### Calculated effective electron mass and minimum direct gap of crystals of four elements

The following table holds results for 10 crystals of four elements, namely their effective electron mass and minimum direct gap. These were computed with PBE in CP2K. The calculations start from structures that were relaxed earlier with PBEsol. The mean atomic mass in the table is not a result of the calculations. It follows directly from the chemical formula.

| crystal | electron mass (mₑ) | mean atomic mass (u) | minimum direct gap (eV) |
|---|---|---|---|
| Ba3Ti2SnO9 (Cmm2) | 1.08 | 51.4 | 2.479 |
| Ba2ZrTiO6 (Pmm2) | 0.71 | 51.0 | 2.741 |
| Li2TaNbO6 (R-3) | 0.62 | 38.4 | 3.086 |
| CaHf2PbO6 (P4mm) | 0.49 | 70.0 | 3.696 |
| LaNbPb2O6 (Pmm2) | 0.39 | 74.2 | 2.064 |
| Sr2TiPbO6 (Fm-3m) | 0.37 | 52.6 | 2.020 |
| YSc2InN4 (I-4m2) | 0.29 | 43.7 | 0.741 |
| YAl4InN6 (Cm) | 0.27 | 33.0 | 2.338 |
| AlGaSbP (Pm) | 0.15 | 62.4 | 0.524 |
| MgZnCd2O4 (Amm2) | 0.12 | 47.3 | 0.427 |

In this table, a larger effective electron mass mostly goes along with a larger minimum direct gap. CaHf2PbO6 and Ba3Ti2SnO9 are one counterexample. The effective electron mass of Ba3Ti2SnO9 (1.08 mₑ) is larger than that of CaHf2PbO6 (0.49 mₑ), but the minimum direct gap of Ba3Ti2SnO9 (2.479 eV) is smaller than that of CaHf2PbO6 (3.696 eV). If only the 3 crystals that contain titanium are considered, the mean effective electron mass is 0.72 mₑ. The remaining crystals give a mean of 0.33 mₑ. Looking at the effective electron mass column, Ba3Ti2SnO9 comes out on top with 1.08 mₑ and MgZnCd2O4 at the bottom with 0.12 mₑ.